Data set on crystals of space group I-4m2: mean nearest-neighbour distance, elastic constant C13, Young's modulus and elastic constant C44

The table below lists the mean nearest-neighbour distance, elastic constant C13, Young's modulus and elastic constant C44 of 16 crystals of space group I-4m2, as calculated with PET-MAD-S 1.6 in UPET 0.3.1.

| crystal | mean nearest-neighbour distance (Å) | C13 (GPa) | Young's modulus (GPa) | C44 (GPa) |
|---|---|---|---|---|
| KAlF4 | 1.8676 | 15.2 | 29 | 9 |
| CaMgHN | 2.2481 | 31.3 | 131 | 62 |
| AlIn2Sb3 | 2.7555 | 35.6 | 58 | 30 |
| In5Sb4As | 2.7800 | 36.4 | 57 | 30 |
| MgHg4Te3Se2 | 2.7408 | 36.8 | 35 | 20 |
| LiLaGa3 | 2.6820 | 39.6 | 98 | 45 |
| MgHg4Se5 | 2.6511 | 41.8 | 36 | 20 |
| AlIn2As3 | 2.5552 | 47.7 | 77 | 40 |
| AlIn2P3 | 2.4688 | 53.6 | 92 | 48 |
| Mg2Zn3SeS4 | 2.3885 | 53.8 | 70 | 35 |
| AlB2As3 | 2.1674 | 60.3 | 184 | 95 |
| LiTa2InN4 | 2.1737 | 104.0 | 334 | 105 |
| AlIn2N3 | 2.0363 | 131.1 | 199 | 108 |
| VWC | 2.0069 | 151.4 | 276 | 84 |
| Hf3W2C5 | 2.0799 | 151.7 | 181 | 78 |
| B3PN2 | 1.6669 | 200.3 | 494 | 301 |

A broad positive relation between Young's modulus and elastic constant C44 is observed: a higher Young's modulus mostly goes with a higher elastic constant C44. Compare LiLaGa3 and AlIn2P3: the Young's modulus is higher for LiLaGa3 (98 GPa against 92 GPa), whereas the elastic constant C44 of LiLaGa3 is lower (45 GPa against 48 GPa). This does not follow the tendency.